## Computed Debye temperature and formation energy for crystals of two elements

Listed below are the Debye temperature and formation energy of 15 crystals of two elements, as calculated in UPET with PET-OMat-S.

| crystal | structure | elastic Debye temperature (K) | formation energy (eV/atom) |
|---|---|---|---|
| LiCl | rock salt | 403.9 | −1.96 |
| Co2P | antifluorite | 581.4 | −0.59 |
| MnB | I4_1/amd | 804.9 | −0.52 |
| Ru2P | antifluorite | 342.8 | −0.32 |
| InTe | NiAs type | 171.7 | −0.28 |
| Mg2Sn | antifluorite | 255.8 | −0.18 |
| NbRu | P4/mmm | 294.9 | −0.16 |
| Na9Pb4 | Cmcm | 134.3 | −0.16 |
| TaFe3 | Fm-3m | 354.7 | −0.10 |
| Cu7Pd | Fm-3m | 335.0 | −0.05 |
| Co7Pt | Fmm2 | 427.7 | −0.03 |
| Mn2Ni | I4/mmm | 390.6 | 0.01 |
| Ni2Pd | C2/c | 370.3 | 0.03 |
| LaSc7 | P-6m2 | 280.1 | 0.04 |
| Co2Ag | CdI2 type | 345.7 | 0.29 |

Of the crystals in the table, MnB has the highest Debye temperature (804.9 K) and Na9Pb4 the lowest (134.3 K). No clear connection between the Debye temperature and the formation energy can be discerned in these data.